## Formation energy, density and volume per atom across crystals of space group P4mm

Below you'll find formation energy, density and volume per atom for 12 crystals of space group P4mm. These are calculated values. I used the unnamed code with PBEsol. The mean atomic mass column comes straight from the formula, not from the calculations.

| crystal | formation energy (eV/atom) | mean atomic mass (u) | density (g/cm³) | volume per atom (Å³) |
|---|---|---|---|---|
| TaNbRu2 | −0.252 | 119.0 | 12.692 | 15.57 |
| ZrHf2Pb3O9 | −2.547 | 80.9 | 9.442 | 14.23 |
| Al3PtRhRu | −0.950 | 80.0 | 9.863 | 13.47 |
| YbHfWO6 | −2.886 | 70.2 | 8.627 | 13.50 |
| PbZrO3 | −2.520 | 69.3 | 7.984 | 14.41 |
| Nb2V2SiGe | −0.590 | 64.7 | 7.306 | 14.71 |
| Li2Mg2BiAs | −0.512 | 57.7 | 4.786 | 20.03 |
| Al3NiCuRu | −0.546 | 50.7 | 6.657 | 12.65 |
| BaTiO3 | −3.225 | 46.6 | 6.119 | 12.66 |
| K2TaNbO6 | −2.667 | 44.8 | 5.849 | 12.72 |
| BaCaTi2O6 | −3.204 | 36.9 | 5.104 | 12.01 |
| MgTiO3 | −2.799 | 24.0 | 3.261 | 12.24 |

Crystals with a higher formation energy mostly have a larger volume per atom as well. It's a tendency, not a rule. It doesn't hold for every pair. Al3NiCuRu has a formation energy of −0.546 eV/atom and ZrHf2Pb3O9 one of −2.547 eV/atom. Still, the volume per atom of Al3NiCuRu (12.65 Å³) is smaller than that of ZrHf2Pb3O9 (14.23 Å³). The formation energy ranges from −3.225 eV/atom for BaTiO3 to −0.252 eV/atom for TaNbRu2. Of these crystals, 7 contain oxygen. Their mean formation energy is −2.835 eV/atom, against −0.570 eV/atom for the rest.